Table of volume per atom, density and formation energy: crystals of space group Immm

For this sheet I ran PBE calculations in VASP on 13 crystals of space group Immm. The table gives the resulting volume per atom, density and formation energy. Unlike the other columns, the mean atomic mass comes from the formula and not from any calculation.

| crystal | mean atomic mass (u) | volume per atom (Å³) | density (g/cm³) | formation energy (eV/atom) |
|---|---|---|---|---|
| AgAuBi2 | 180.70 | 26.581 | 11.29 | 0.07 |
| Cu3BrCl2 | 56.91 | 17.902 | 5.28 | -0.20 |
| Ge2SnTeSe2 | 91.59 | 26.115 | 5.82 | -0.21 |
| HgPb2S3 | 118.53 | 25.329 | 7.77 | -0.33 |
| Zn5SeS4 | 53.41 | 17.202 | 5.16 | -0.46 |
| ZrNbGe2S8 | 48.82 | 21.202 | 3.82 | -0.58 |
| TaVB4 | 45.86 | 8.628 | 8.83 | -0.68 |
| Ba3SrBi2 | 152.93 | 45.129 | 5.63 | -0.79 |
| YSc2Al2N5 | 30.28 | 11.204 | 4.49 | -1.37 |
| TaBi2SbO8 | 70.72 | 14.653 | 8.01 | -1.67 |
| La3Se2S | 101.12 | 27.398 | 6.13 | -2.05 |
| HfNb3O8 | 48.77 | 12.189 | 6.64 | -2.75 |
| ZrTi2O6 | 31.44 | 10.028 | 5.21 | -2.95 |

In most cases, the crystal with the higher mean atomic mass also has the larger volume per atom. The tendency does not hold for TaBi2SbO8 and ZrNbGe2S8: although the mean atomic mass of TaBi2SbO8 (70.72 u) is higher than that of ZrNbGe2S8 (48.82 u), the volume per atom of TaBi2SbO8 (14.653 Å³) is smaller than that of ZrNbGe2S8 (21.202 Å³). The volume per atom is largest for Ba3SrBi2, with 45.129 Å³, and smallest for TaVB4, with 8.628 Å³.